The table lists bulk modulus, density and shortest interatomic distance for 9 crystals of two elements, calculated with r2SCAN in the unnamed plane-wave code.

| crystal | structure | bulk modulus (GPa) | density (g/cm³) | shortest distance (Å) |
|---|---|---|---|---|
| NbP | I4_1md | 194 | 6.44 | 2.54 |
| TiSi2 | Fddd | 147 | 4.12 | 2.52 |
| MoP | P-6m2 | 226 | 7.31 | 2.45 |
| SiS2 | Ibam | 6 | 1.92 | 2.13 |
| BaS3 | P-42_1m | 38 | 3.85 | 2.08 |
| RuO2 | rutile | 280 | 7.09 | 1.93 |
| Ga2O3 | corundum | 234 | 6.46 | 1.93 |
| VO2 | rutile | 242 | 4.72 | 1.91 |
| TeO2 | P2_12_12_1 | 28 | 5.58 | 1.88 |

The largest shortest interatomic distance in the table belongs to NbP (2.54 Å), the smallest to TeO2 (1.88 Å). No clear connection between shortest interatomic distance and bulk modulus can be seen among these crystals. The mean shortest interatomic distance is 1.91 Å for the 4 crystals that contain oxygen and 2.34 Å for all other entries.